For 16 crystals that contain hafnium, we calculated the minimum direct gap and effective hole mass with r2SCAN, using VASP. The results are collected in the table below. All structures were first relaxed with PBE+D3(BJ) and then used as they were.

```
crystal,minimum direct gap (eV),hole mass (mₑ)
Hf2TiSnS8 (Cm),0.829,0.651
HfS2 (CdI2 type),2.151,0.651
HfTiI8 (P2),1.329,0.588
HfPtS4 (P2/m),1.144,0.585
Hf5Se4S6 (Cm),0.949,0.566
HfSn2S6 (C2/m),1.397,0.566
HfIN (R-3m),2.541,0.543
HfPtSe3S (Cm),1.136,0.542
HfPtSe2S2 (P2/m),0.880,0.516
Zr2Hf2Se3S5 (Cm),0.743,0.463
Hf3Se2S4 (Cm),1.085,0.403
HfSeS (P3m1),1.904,0.332
HfSnSe3S (P3m1),1.550,0.296
ZrHf2Se3S3 (Cm),0.971,0.293
Zr4HfSe5S5 (P3m1),0.987,0.291
Zr2Hf2Se5S3 (P3m1),1.227,0.284
```

- HfIN has the largest minimum direct gap in the table, 2.541 eV, and Zr2Hf2Se3S5 the smallest, 0.743 eV.
- In this table, the effective hole mass and the minimum direct gap show no clear relation.
- HfIN and HfPtSe3S have nearly the same effective hole mass (0.543 mₑ and 0.542 mₑ), but clearly different minimum direct gap: 2.541 eV against 1.136 eV.